**Films that contain arsenic: surface energy and mean nearest-neighbour distance**

For 8 films that contain arsenic, I calculated the surface energy and mean nearest-neighbour distance with PET-MAD-S 1.6 in UPET 0.3.1. The results are in the table below.

```
crystal              crystal structure    film  surface energy (J/m²)  mean nearest-neighbour distance (Å)
Al3As2P(010)                        Cc  11.9 Å                  0.911                               2.3837
In3As2N(100)                     I-4m2   6.1 Å                  0.682                               2.3855
Al2AsP(100)                      P-4m2  13.9 Å                  0.912                               2.3862
Al2GaSbAs2(11-20)                 P3m1   4.2 Å                  0.554                               2.4415
Ga3Sb2As(11-20)                   P3m1   4.2 Å                  0.472                               2.5166
Al2Ga3Sb3As2(11-20)                R3m   6.4 Å                  0.658                               2.5343
Na4VSbAs4(010)                    I222  10.5 Å                  0.398                               2.6044
KHgAs(11-20)                  P6_3/mmc   4.5 Å                  0.364                               2.7936
```

There is a general tendency for the surface energy to be lower where the mean nearest-neighbour distance is larger. This does not hold for Al2AsP(100) and Al3As2P(010). The mean nearest-neighbour distance of Al2AsP(100) is larger, at 2.3862 Å against 2.3837 Å, but its surface energy is higher, at 0.912 J/m² against 0.911 J/m². The surface energy is highest for Al2AsP(100) and lowest for KHgAs(11-20), at 0.912 J/m² and 0.364 J/m².